### The volume per atom and density of crystals of space group Imm2 that contain bromine

We calculated the volume per atom and density of 7 crystals of space group Imm2 that contain bromine with PET-MAD-S 1.6, using UPET 0.3.1, and collect the results here. Unlike the other columns, the mean atomic mass is taken from the formula rather than calculated.

```
crystal         volume per atom (Å³)  density (g/cm³)  mean atomic mass (u)
NaLi3AgBr2Cl3                   20.7             3.36                 41.78
Na2Li2AgBr2Cl3                  21.6             3.34                 43.39
Na3LiAgBr2Cl3                   22.5             3.32                 44.99
Cu3I2Br                         25.6             5.66                 87.39
PdPtBr8                         27.5             5.68                 94.07
CsTlBrF2                        27.8             5.45                 91.04
CsRbSnI5Br                      42.9             4.52                116.83
```

Of all the crystals listed, CsRbSnI5Br has the largest volume per atom (42.9 Å³) and NaLi3AgBr2Cl3 the smallest (20.7 Å³). There is a tendency for the mean atomic mass and the volume per atom to rise together, so a higher mean atomic mass usually comes with a larger volume per atom. The trend does not hold for PdPtBr8 and CsTlBrF2. With 94.07 u against 91.04 u, PdPtBr8 has the higher mean atomic mass, and still its volume per atom, at 27.5 Å³, is smaller than that of CsTlBrF2, at 27.8 Å³. Averaged over the 3 crystals that contain chlorine, the volume per atom is 21.6 Å³. For the rest of the table it is 30.9 Å³.